This table gives net spin moment per atom, density and formation energy for 8 crystals that contain oxygen. Calculations done in the unnamed plane-wave code at the PBE level.

<table>
<tr><th>crystal</th><th>net moment per atom (μB)</th><th>density (g/cm³)</th><th>formation energy (eV/atom)</th></tr>
<tr><td>CoPO4 (P3_121)</td><td>0.67</td><td>2.94</td><td>-1.59</td></tr>
<tr><td>VSeO5 (Pnma)</td><td>0.14</td><td>3.44</td><td>-1.27</td></tr>
<tr><td>ZrTi2VO8 (C222)</td><td>0.08</td><td>4.14</td><td>-2.91</td></tr>
<tr><td>NbCr3O8 (Pm)</td><td>0.58</td><td>4.58</td><td>-2.08</td></tr>
<tr><td>ScMn2SbO6 (Fm-3m)</td><td>1.00</td><td>4.89</td><td>-1.49</td></tr>
<tr><td>TiCo2WO8 (Amm2)</td><td>0.66</td><td>5.00</td><td>-1.67</td></tr>
<tr><td>YCrO3 (Pnma)</td><td>0.60</td><td>5.63</td><td>-2.79</td></tr>
<tr><td>VSn11O24 (Pmm2)</td><td>0.01</td><td>6.57</td><td>-1.53</td></tr>
</table>

Net spin moment per atom runs from 0.01 μB for VSn11O24 up to 1.00 μB for ScMn2SbO6. Density shows no clear dependence on net spin moment per atom in these rows. CoPO4 and TiCo2WO8 barely differ in net spin moment per atom (0.67 μB, 0.66 μB). In density they are well apart (2.94 g/cm³, 5.00 g/cm³).